### Calculated longitudinal speed of sound and elastic constant C11 for crystals of four elements

The table below lists longitudinal speed of sound and elastic constant C11 for 16 crystals of four elements. All values were calculated with r2SCAN in the unnamed code.

| crystal | longitudinal speed of sound (km/s) | C11 (GPa) |
|---|---|---|
| TiV2MoN4 (P3m1) | 9.6 | 571.1 |
| CrMoCN (P-6m2) | 9.4 | 636.5 |
| Mg4TiSiO8 (F-43m) | 9.3 | 290.9 |
| ZrTiVN3 (P3m1) | 8.9 | 479.0 |
| Zr2TaNbN4 (P-6m2) | 7.5 | 552.8 |
| Ba2ZrTiO6 (P4/mmm) | 7.2 | 314.9 |
| ZrHf2NbN4 (I-4m2) | 6.8 | 612.5 |
| Sc2Al4FeGe2 (I4/mmm) | 6.5 | 182.5 |
| Li5TiAs2N (P4/mmm) | 6.4 | 110.8 |
| ZnAlSeN (R3m) | 6.2 | 205.7 |
| ZnCdCu2O4 (P4/mmm) | 5.7 | 216.7 |
| MgZr2As3Cl (P4/mmm) | 5.5 | 150.3 |
| Al3CuP2Te2 (P-4m2) | 5.5 | 131.0 |
| Sc2Zn4FeGe2 (I4/mmm) | 5.2 | 151.8 |
| Rb2KTa3O9 (P3m1) | 5.2 | 273.1 |
| LiRePb2O6 (Fm-3m) | 4.2 | 144.0 |

The elastic constant C11 of CrMoCN is the highest in the set (636.5 GPa). The elastic constant C11 of Li5TiAs2N is the lowest (110.8 GPa). The trend is positive. Crystals whose longitudinal speed of sound is higher usually show a higher elastic constant C11.

The trend fails for Li5TiAs2N and Rb2KTa3O9. Of the two, Li5TiAs2N has the higher longitudinal speed of sound, at 6.4 km/s against 5.2 km/s. Yet its elastic constant C11 of 110.8 GPa is lower than the 273.1 GPa of Rb2KTa3O9. Mean elastic constant C11: 452.6 GPa for the 7 crystals that contain nitrogen, 206.1 GPa for the rest. CrMoCN and Mg4TiSiO8 have nearly the same longitudinal speed of sound (9.4 km/s and 9.3 km/s). Their elastic constant C11 differs clearly: 636.5 GPa against 290.9 GPa.